Films with (10-11) faces: surface energy and work function

Calculations with PBE in Quantum ESPRESSO 7.5 supply the surface energy and work function of 7 films with (10-11) faces, and these values make up the table below.

| crystal | crystal structure | film | surface energy (J/m²) | work function (eV) |
|---|---|---|---|---|
| Sb(10-11) | R-3m | 18.0 Å | 0.319 | 4.48 |
| Bi(10-11) | R-3m | 18.9 Å | 0.323 | 4.24 |
| Sn4P3(10-11) | R-3m | 3.5 Å | 0.406 | 4.07 |
| AlAg(10-11) | R-3m | 10.2 Å | 0.788 | 4.00 |
| Al(10-11) | P6_3/mmc | 7.8 Å | 0.865 | 4.06 |
| Al3Cu2(10-11) | R-3m | 9.8 Å | 1.046 | 4.24 |
| PdIr(10-11) | R-3m | 4.8 Å | 1.961 | 5.19 |

Among these crystals, PdIr(10-11) has the largest work function and AlAg(10-11) the smallest. No consistent connection between the work function and the surface energy can be discerned in these data. For the 3 crystals that contain aluminium, the mean work function amounts to 4.10 eV, compared with 4.50 eV for the remainder of the table.